# Calculated Poisson's ratio, bulk modulus and shear modulus of crystals that contain arsenic

Listed below are 10 crystals that contain arsenic with their Poisson's ratio, bulk modulus and shear modulus. All values were computed with PET-OMat-S using UPET.

| crystal | Poisson's ratio | bulk modulus (GPa) | shear modulus (GPa) |
|---|---|---|---|
| Ga3SbAs2 (I-4m2) | 0.24 | 53.1 | 33.2 |
| OsAsP (P2_12_12) | 0.24 | 185.5 | 114.8 |
| Al4GaInAs6 (C222) | 0.26 | 62.2 | 36.3 |
| Al4As3N (Pmm2) | 0.26 | 78.8 | 44.9 |
| Ga2CdSiAs4 (I-42m) | 0.26 | 58.3 | 33.0 |
| In3AsP2 (C222_1) | 0.27 | 54.0 | 29.3 |
| Li2NiAs2 (Cmcm) | 0.27 | 49.1 | 27.0 |
| In6As5P (Cm) | 0.27 | 49.2 | 27.0 |
| PdAs2O6 (P-31m) | 0.30 | 133.7 | 62.0 |
| CdPbAsP (Cc) | 0.31 | 44.7 | 19.5 |

Crystals with a higher shear modulus tend to have a higher bulk modulus. An exception is Ga3SbAs2: its shear modulus is higher than that of Ga2CdSiAs4 (33.2 GPa against 33.0 GPa), yet its bulk modulus is lower (53.1 GPa against 58.3 GPa). OsAsP has the highest shear modulus in the table, 114.8 GPa. The lowest is that of CdPbAsP, 19.5 GPa.